This table gives calculated values of the band gap and electron affinity for 6 films that contain sulfur, obtained with rVV10 in Quantum ESPRESSO. Structural relaxation preceded the calculations and was done with PBEsol.

| crystal | crystal structure | film | band gap (eV) | electron affinity (eV) |
|---|---|---|---|---|
| Cd2SeS(11-20) | P3m1 | 8.4 Å | 1.59 | 4.450 |
| Al2CS(11-20) | R3m | 6.9 Å | 1.16 | 3.815 |
| Sb2TeSeS(010) | P2_1/m | 4.1 Å | 1.61 | 3.711 |
| SnPbSeS(11-20) | R3m | 12.6 Å | 1.16 | 3.643 |
| K4TeC4S3N4(010) | – | 13 Å, Te at the surface | 3.48 | 2.133 |
| KCSN(010) | – | 13 Å, S at the surface | 4.01 | 2.006 |

No crystal in the table exceeds the electron affinity of Cd2SeS(11-20), which is 4.450 eV, and none falls below that of KCSN(010), which is 2.006 eV. With some exceptions, the crystals with larger electron affinities are those with smaller band gaps. Cd2SeS(11-20) and SnPbSeS(11-20) run against this tendency. Although the electron affinity of Cd2SeS(11-20) is larger, 4.450 eV as against 3.643 eV, its band gap (1.59 eV) is larger than that of SnPbSeS(11-20) (1.16 eV). Averaged over the 3 crystals that contain selenium, the electron affinity is 3.935 eV, compared with 2.651 eV for the rest.